A table of density of states near the Fermi level and change in volume per atom for point defects in crystals that contain aluminium

This table gathers 11 point defects in crystals that contain aluminium and gives the density of states near the Fermi level and change in volume per atom of each, as TPSS predicts them in VASP.

| crystal | crystal structure | defect | DOS within 0.4 eV of the Fermi level (states/eV per atom) | change in volume (%) |
|---|---|---|---|---|
| HfNb3Al2C2 | P3m1 | 12.5% Ga | 0.346 | 0.0 |
| Al2BiP | R-3m | 12.5% Hf, −1.2% biaxial strain in the (0001) plane | 0.471 | 0.3 |
| Al5Ni2 | R-3m | Ge-doped, cell of 28 atoms | 0.394 | 0.4 |
| Al4Co3Ir | P4/mmm | 16.7% Mn | 0.499 | 0.5 |
| Al3CoNiRu | P3m1 | 25% Pd | 0.467 | 0.7 |
| Ti6Al16Pt7 | Fm-3m | Sn-doped, cell of 29 atoms | 0.375 | 1.9 |
| Ti4AlSi3 | I4/mmm | 25% Ta | 0.562 | 2.2 |
| AlNiCuMo | P4mm | 25% Ag | 0.588 | 3.2 |
| ZnAl4Pd | R-3m | In-doped, cell of 24 atoms | 0.308 | 3.3 |
| Ta2AlMoN2 | P4mm | S-doped, cell of 24 atoms | 0.456 | 4.0 |
| AlNi | CsCl type | Bi-doped, cell of 32 atoms | 0.376 | 5.8 |

This set of crystals reveals no clear connection between the density of states near the Fermi level and the change in volume per atom. The highest density of states near the Fermi level belongs to AlNiCuMo with 25% Ag (0.588 states/eV per atom) and the lowest to In-doped ZnAl4Pd (0.308 states/eV per atom). With a density of states near the Fermi level of 0.375 states/eV per atom against 0.376 states/eV per atom, Sn-doped Ti6Al16Pt7 and Bi-doped AlNi look alike, yet their changes in volume per atom differ clearly: 1.9 % for Sn-doped Ti6Al16Pt7, 5.8 % for Bi-doped AlNi.